Calculations with PBE+D3(BJ) in GPAW 26.7.0 gave the maximum shift of a host atom, outward shift of the neighbours and maximum atomic spin moment of 6 point defects in crystals that contain sulfur, which are listed here.

| crystal | crystal structure | defect | max. shift of a host atom (Å) | mean outward shift of neighbours (Å) | max. spin moment of an atom (μB) |
|---|---|---|---|---|---|
| Ga4TeSe2S | P3m1 | Te-on-Ga antisite (site 2 of 4), cell of 32 atoms | 0.97 | 0.27 | 0.2 |
| VMoSe2S2 | P3m1 | S vacancy (next to 3 Mo), cell of 23 atoms | 0.03 | −0.02 | 0.7 |
| BiSI | Pnma | Bi-on-S antisite, cell of 24 atoms | 0.30 | 0.12 | 0.1 |
| VMoS4 | P-6m2 | Mo vacancy, cell of 23 atoms | 0.04 | 0.00 | 0.7 |
| TaFeS4 | P-6m2 | Fe vacancy, cell of 23 atoms | 0.32 | −0.22 | 0.0 |
| NbS2Cl2 | C2/m | Cl vacancy, cell of 29 atoms | 0.18 | 0.12 | 0.5 |

Of the crystals listed, the Te-on-Ga antisite in Ga4TeSe2S has the largest maximum shift of a host atom (0.97 Å) and the S vacancy in VMoSe2S2 the smallest maximum shift of a host atom (0.03 Å). The maximum atomic spin moment is mostly smaller where the maximum shift of a host atom is larger, though not in every case. The Te-on-Ga antisite in Ga4TeSe2S and the Bi-on-S antisite in BiSI run against this tendency: the Te-on-Ga antisite in Ga4TeSe2S has the larger maximum shift of a host atom (0.97 Å against 0.30 Å), yet its maximum atomic spin moment is larger (0.2 μB against 0.1 μB).